Listed here are 6 silicon-doped crystals that contain copper with their substitution energy, change in volume per atom and distance to the site's neighbours, as calculated with PBE in GPAW.

| crystal | crystal structure | defect | substitution energy (eV) | change in volume (%) | mean distance to neighbours (Å) |
|---|---|---|---|---|---|
| AlCuS2 | I-42d | Si-doped, cell of 32 atoms | 2.87 | 0.534 | 2.33 |
| GaInCu2Se4 | I-4 | Si-doped, cell of 32 atoms | 1.65 | 0.167 | 2.46 |
| SrCuP | P6_3/mmc | Si-doped, cell of 24 atoms | 1.41 | 1.183 | 2.39 |
| AlCuGe2P4 | I-4 | Si-doped, cell of 32 atoms | 1.34 | -0.270 | 2.29 |
| Al2Cu | CdI2 type | Si-doped, cell of 27 atoms | 0.46 | -0.799 | 2.77 |
| Cu3AsS4 | Pmn2_1 | Si-doped, cell of 32 atoms | -1.90 | -1.265 | 2.17 |

I find the highest substitution energy for Si-doped AlCuS2 and the lowest for Si-doped Cu3AsS4, at 2.87 eV and -1.90 eV respectively. On the whole, the change in volume per atom is larger where the substitution energy is higher. The tendency does not hold for Si-doped AlCuS2 and Si-doped SrCuP: with 2.87 eV the substitution energy of Si-doped AlCuS2 is higher than the 1.41 eV of Si-doped SrCuP, while the change in volume per atom of Si-doped AlCuS2, 0.534 %, is smaller than that of Si-doped SrCuP, 1.183 %. Each defect is neutral, and its energy is given for exchange of atoms with the pure elements.